Computed shear modulus, bulk modulus and minimum optical phonon frequency of crystals of space group Pm

The shear modulus, bulk modulus and minimum optical phonon frequency of 9 crystals of space group Pm were calculated with MACE-MPA-0 in MACE and are listed below. Mean atomic mass: taken from the formula, not from the calculations.

| crystal | shear modulus (GPa) | mean atomic mass (u) | bulk modulus (GPa) | min. optical phonon at Γ (cm⁻¹) |
|---|---|---|---|---|
| Zr4Ti3VSi8 | 93.81 | 49.01 | 147 | 108 |
| PdPt2RuSi2Ge2 | 63.67 | 99.89 | 167 | 64 |
| AlCd2Ni | 21.15 | 77.62 | 55 | 53 |
| Zr4HfWN6 | 115.40 | 67.61 | 266 | 66 |
| Ni6PdPtSi8 | 68.57 | 54.90 | 161 | 74 |
| ZnCdCu2O4 | 18.54 | 46.11 | 108 | 52 |
| Sc2AlGa3N6 | 99.64 | 34.18 | 205 | 64 |
| Ta2VCN2 | 67.80 | 75.48 | 215 | 85 |
| VCo3Ni2SiGe2 | 50.95 | 57.61 | 178 | 47 |

Shear modulus and minimum optical phonon frequency mostly rise together: a higher shear modulus usually means a higher minimum optical phonon frequency. Sc2AlGa3N6 and Ta2VCN2 go against this. Sc2AlGa3N6 has the higher shear modulus (99.64 GPa against 67.80 GPa), yet its minimum optical phonon frequency is lower: 64 cm⁻¹ against 85 cm⁻¹. The 3 crystals that contain vanadium have a mean minimum optical phonon frequency of 80 cm⁻¹, the others one of 62 cm⁻¹.